# Computed defect formation energy, maximum shift of a host atom and outward shift of the neighbours of point defects in crystals that contain tungsten

We report the defect formation energy, maximum shift of a host atom and outward shift of the neighbours of 14 point defects in crystals that contain tungsten. All values were obtained from PET-OMat-S+D3(BJ) calculations performed with UPET.

| crystal | crystal structure | defect | defect formation energy (eV) | max. shift of a host atom (Å) | mean outward shift of neighbours (Å) |
|---|---|---|---|---|---|
| WSe2 | P6_3/mmc | W vacancy, −3% biaxial strain in the (0001) plane, cell of 23 atoms | 2.63 | 0.070 | -0.07 |
| W2Se3S | P3m1 | Se vacancy (site 3 of 3), cell of 23 atoms | 3.28 | 0.066 | -0.06 |
| W2Mo2Se3S5 | P3m1 | Mo vacancy (site 2 of 2), cell of 35 atoms | 5.36 | 0.164 | -0.04 |
| WMoTeSe3 | P3m1 | W vacancy (next to 6 Se), cell of 35 atoms | 4.15 | 0.116 | -0.04 |
| W3MoS8 | P-6m2 | S vacancy (site 2 of 4), cell of 47 atoms | 3.57 | 0.043 | -0.03 |
| WMoSe3S | P3m1 | Mo vacancy, cell of 23 atoms | 5.47 | 0.142 | -0.03 |
| W3MoSeS7 | P3m1 | Se vacancy, cell of 47 atoms | 2.85 | 0.039 | -0.01 |
| WMo3S8 | Pmm2 | S vacancy (site 1 of 4), cell of 23 atoms | 3.41 | 0.055 | -0.01 |
| W2MoTeS5 | Cm | S vacancy (site 1 of 5), cell of 26 atoms | 3.34 | 0.079 | 0.00 |
| W2Mo2Se5S3 | P3m1 | W-on-Mo antisite (next to 3 S and 3 Se), cell of 36 atoms | 0.30 | 0.008 | 0.00 |
| W4SeS7 | Pm | Se-on-S antisite (site 5 of 7), cell of 24 atoms | 0.63 | 0.020 | 0.02 |
| WSeS | P3m1 | Se-on-S antisite (site 3 of 4), cell of 36 atoms | 0.55 | 0.050 | 0.04 |
| W2SeS3 | P3m1 | S-on-W antisite (next to 6 S), cell of 24 atoms | 5.92 | 0.116 | 0.05 |
| WMoTe2S2 | Pmn2_1 | Te-on-W antisite, cell of 24 atoms | 3.36 | 0.591 | 0.17 |

Crystals with a larger maximum shift of a host atom tend to have a higher defect formation energy. One departure from the trend concerns the W vacancy in WSe2 and the S vacancy in W3MoS8: the maximum shift of a host atom of the W vacancy in WSe2 is larger (0.070 Å versus 0.043 Å), yet its defect formation energy (2.63 eV) is lower than that of the S vacancy in W3MoS8 (3.57 eV). Similarly, the Te-on-W antisite in WMoTe2S2 and the S-on-W antisite in W2SeS3 depart from the trend: although the maximum shift of a host atom of the Te-on-W antisite in WMoTe2S2 is larger (0.591 Å compared with 0.116 Å), its defect formation energy is lower (3.36 eV versus 5.92 eV).